For 14 crystals of space group Pmmn, the density, lattice parameter a and band gap were calculated with PBE+D3(BJ) using GPAW 26.7.0, and the results are collected below. The mean atomic mass needs no calculation, since the formula alone fixes it.

| crystal | mean atomic mass (u) | density (g/cm³) | a (Å) | band gap (eV) |
|---|---|---|---|---|
| AlClO | 26 | 2.9 | 3.15 | 5.8 |
| VOF | 29 | 4.3 | 3.12 | 0.0 |
| AlCu | 45 | 5.7 | 2.82 | 0.0 |
| TiBrN | 47 | 4.3 | 3.35 | 0.6 |
| TiBrO | 48 | 4.5 | 3.35 | 0.0 |
| ZrMoS4 | 53 | 4.6 | 3.32 | 0.0 |
| NbMoS4 | 53 | 4.9 | 3.23 | 0.0 |
| MoSnS4 | 57 | 4.8 | 3.34 | 0.0 |
| GaSBr | 61 | 4.4 | 3.55 | 1.4 |
| ZrBrN | 62 | 4.8 | 3.60 | 1.8 |
| InBrO | 70 | 5.4 | 3.66 | 2.1 |
| HfNCl | 76 | 6.5 | 3.49 | 2.1 |
| HfBrN | 91 | 7.2 | 3.56 | 2.1 |
| TaWSe4 | 113 | 9.2 | 3.35 | 0.0 |

The mean atomic mass mostly rises along with the lattice parameter a. It does not hold for ZrBrN and TaWSe4. Here the crystal with the larger lattice parameter a, ZrBrN (3.60 Å against 3.35 Å), is also the one whose mean atomic mass is lower (62 u against 113 u). On average, the lattice parameter a comes to 3.51 Å for the 6 crystals that contain bromine and to 3.23 Å for the remaining ones. The lattice parameter a ranges from 2.82 Å for AlCu up to 3.66 Å for InBrO. In the series TiBrN 3.35 Å, ZrBrN 3.60 Å, HfBrN 3.56 Å, only one element changes, moving down its group, but the lattice parameter a follows no single direction.